Minimum direct gap, electron affinity and ionisation energy across films with (010) faces

This entry collects minimum direct gap, electron affinity and ionisation energy of 14 films with (010) faces. We calculated everything with optB88-vdW, using SIESTA 5.4.2. The structures used here were relaxed with PBE first.

<table>
<tr><th>crystal</th><th>crystal structure</th><th>film</th><th>minimum direct gap (eV)</th><th>electron affinity (eV)</th><th>ionisation energy (eV)</th></tr>
<tr><td>Al2GaP3(010)</td><td>Cc</td><td>5.8 Å</td><td>0.5</td><td>5.1</td><td>5.54</td></tr>
<tr><td>AlGa2As3(010)</td><td>Imm2</td><td>6.1 Å</td><td>0.9</td><td>4.9</td><td>5.35</td></tr>
<tr><td>Ta2O5(010)</td><td>Cmmm</td><td>13.1 Å</td><td>1.9</td><td>4.8</td><td>5.69</td></tr>
<tr><td>TiO2(010)</td><td>Pbca</td><td>4.6 Å</td><td>3.4</td><td>4.8</td><td>8.17</td></tr>
<tr><td>Lu2In3N5(010)</td><td>Immm</td><td>9.5 Å</td><td>0.3</td><td>3.9</td><td>4.14</td></tr>
<tr><td>SiGe5(010)</td><td>Imm2</td><td>12.1 Å, H-capped</td><td>1.0</td><td>3.9</td><td>4.56</td></tr>
<tr><td>AlGaInP3(010)</td><td>Imm2</td><td>4.0 Å</td><td>1.7</td><td>3.8</td><td>5.57</td></tr>
<tr><td>AlGa2As2N(010)</td><td>Imm2</td><td>3.8 Å</td><td>0.9</td><td>3.7</td><td>4.58</td></tr>
<tr><td>BaGa2As2(010)</td><td>P2_1/c</td><td>20.2 Å</td><td>0.8</td><td>3.6</td><td>4.24</td></tr>
<tr><td>MgZnO2(010)</td><td>Cm</td><td>6.6 Å</td><td>2.3</td><td>3.5</td><td>5.74</td></tr>
<tr><td>Sc3InN4(010)</td><td>C2/m</td><td>6.5 Å</td><td>1.0</td><td>3.2</td><td>4.16</td></tr>
<tr><td>MgSiN2(010)</td><td>Pna2_1</td><td>6.5 Å</td><td>3.1</td><td>2.8</td><td>5.50</td></tr>
<tr><td>ScAlGaN3(010)</td><td>Imm2</td><td>6.6 Å</td><td>1.9</td><td>2.8</td><td>4.68</td></tr>
<tr><td>Y2ScInN4(010)</td><td>Cm</td><td>8.4 Å</td><td>0.8</td><td>2.5</td><td>3.34</td></tr>
</table>

Minimum direct gap and ionisation energy tend to go up together here: where the minimum direct gap is larger, the ionisation energy is mostly higher as well. Sc3InN4(010) and Al2GaP3(010) don't fit this. The minimum direct gap of Sc3InN4(010) is larger (1.0 eV vs. 0.5 eV), but its ionisation energy of 4.16 eV is lower than the 5.54 eV of Al2GaP3(010).

The 3 crystals that contain oxygen have a mean ionisation energy of 6.53 eV. For the others the mean is 4.70 eV. TiO2(010) comes out with the highest ionisation energy, 8.17 eV. The lowest ionisation energy belongs to Y2ScInN4(010), at 3.34 eV.